For each of 11 point defects in crystals that contain tantalum, the following table gives the distance to the site's neighbours and change in volume per atom as calculated with r2SCAN in VASP.

```
crystal    crystal structure                      defect  mean distance to neighbours (Å)  change in volume (%)
TaVC2                 P4/mmm   W-doped, cell of 32 atoms                             2.15                 −0.58
TiTa2NbC4               Cmmm                       25% B                             2.25                  2.25
TaNb3AsP3                 C2                    16.7% Se                             2.64                  1.34
Ta4GaSe8               F-43m                      25% Nb                             2.78                  0.41
TaVO5                 P2_1/m                       10% N                             2.01                  1.44
TaNbC2                 P-6m2  Hf-doped, cell of 32 atoms                             2.21                  0.63
Ta6NbC7                 R-3m                    4.76% Si                             2.44                  2.41
TaNb3C4                Pm-3m  Zr-doped, cell of 32 atoms                             2.29                  0.98
TaC                   P6_3mc   B-doped, cell of 32 atoms                             2.13                  0.61
TaNbP2                    Cm  Te-doped, cell of 36 atoms                             2.67                  1.83
TaN                  WC type  Zr-doped, cell of 36 atoms                             2.28                  0.76
```

For these entries, knowing the distance to the site's neighbours does not allow the change in volume per atom to be judged in any clear way.